Table of maximum gap near the Fermi level, distance to the site's neighbours and change in volume per atom for bismuth-doped crystals

This table gives calculated maximum gap near the Fermi level, distance to the site's neighbours and change in volume per atom for 11 bismuth-doped crystals. The calculations used r2SCAN and were run in VASP 6.6.1.

```
crystal     crystal structure                      defect  max. gap near the Fermi level (eV)  mean distance to neighbours (Å)  change in volume (%)
SrO                 rock salt  Bi-doped, cell of 32 atoms                                3.38                            2.486                  −0.8
In2O3                    R-3c  Bi-doped, cell of 40 atoms                                1.30                            2.337                   1.7
CdSe              zinc blende  Bi-doped, cell of 32 atoms                                1.25                            2.847                   2.7
Ag3AsS4                Pmn2_1  Bi-doped, cell of 32 atoms                                0.90                            2.498                   2.8
SiGe2                   I-4m2  Bi-doped, cell of 30 atoms                                0.65                            2.705                   2.5
Si9Ge                     I-4  Bi-doped, cell of 40 atoms                                0.64                            2.651                   1.4
Si4Sn                    C2/m  Bi-doped, cell of 30 atoms                                0.41                            2.692                   0.5
Mg2Ge            antifluorite  Bi-doped, cell of 48 atoms                                0.37                            2.908                   1.5
InN                  wurtzite  Bi-doped, cell of 36 atoms                                0.35                            2.315                   1.6
Si7Ge                    Amm2  Bi-doped, cell of 32 atoms                                0.35                            2.634                   1.8
Ga4CdSb4Se                R3m  Bi-doped, cell of 40 atoms                                0.29                            2.760                   1.1
```

Among these crystals, Bi-doped Mg2Ge shows the largest distance to the site's neighbours (2.908 Å), while Bi-doped InN shows the smallest (2.315 Å). Within this set, the distance to the site's neighbours does not follow the maximum gap near the Fermi level in any recognizable way.